The transverse speed of sound, lattice parameter a and elastic constant C12 given below were computed for 7 crystals of space group Pm-3m that contain boron at the MACE-MPA-0 level, with MACE used for all runs.

| crystal | transverse speed of sound (km/s) | a (Å) | C12 (GPa) |
|---|---|---|---|
| SrB6 | 5.1 | 4.18 | 58 |
| Sc3BBi | 3.0 | 4.68 | 30 |
| Mg3InB | 2.4 | 4.60 | 25 |
| CaB6 | 4.8 | 4.13 | 51 |
| CeB6 | 4.1 | 4.12 | 82 |
| Sc3PbB | 3.2 | 4.69 | 24 |
| BaB6 | 5.3 | 4.25 | 67 |

The highest transverse speed of sound in the table is found for BaB6 (5.3 km/s), and the lowest transverse speed of sound for Mg3InB (2.4 km/s). Where a crystal has a higher transverse speed of sound than another, its elastic constant C12 is in most cases higher as well.

A counterexample is given by SrB6 and CeB6. Although SrB6 has the higher transverse speed of sound (5.1 km/s against 4.1 km/s), a lower elastic constant C12 is obtained for it (58 GPa against 82 GPa). A steady increase in transverse speed of sound is seen when one element is replaced by the next one down its group: CaB6 4.8 km/s, SrB6 5.1 km/s, BaB6 5.3 km/s.